The table lists band gap and effective electron mass for 14 crystals of space group Pmma, all calculated at the PBE level with VASP.

| crystal | band gap (eV) | electron mass (mₑ) |
|---|---|---|
| GaInCu2O4 | 0.354 | 0.44 |
| Li2BiSbO4 | 0.393 | 0.29 |
| ScTaPb2S6 | 0.502 | 0.42 |
| LaTiNO2 | 0.848 | 0.49 |
| ZnCdSiO4 | 1.039 | 0.22 |
| MgZnSnO4 | 1.254 | 0.24 |
| LaZrNO2 | 1.418 | 0.55 |
| SnSiO4 | 2.139 | 0.49 |
| NbAlO4 | 3.286 | 3.30 |
| RbCaIBr2 | 3.525 | 0.35 |
| LuScAl2O6 | 3.727 | 1.60 |
| Sr2ZrHfO6 | 3.747 | 0.62 |
| LaLuAl2O6 | 4.252 | 0.83 |
| HfSiO4 | 4.271 | 0.75 |

Sorting by effective electron mass puts the crystals roughly, but not strictly, in order of rising band gap. Not every pair fits. GaInCu2O4 has 0.44 mₑ for the effective electron mass and ZnCdSiO4 has 0.22 mₑ, but the band gap of GaInCu2O4 (0.354 eV) is smaller than that of ZnCdSiO4 (1.039 eV). LaTiNO2 is a further exception: its effective electron mass of 0.49 mₑ is larger than the 0.35 mₑ of RbCaIBr2, yet its band gap, 0.848 eV, is smaller than that of RbCaIBr2 (3.525 eV).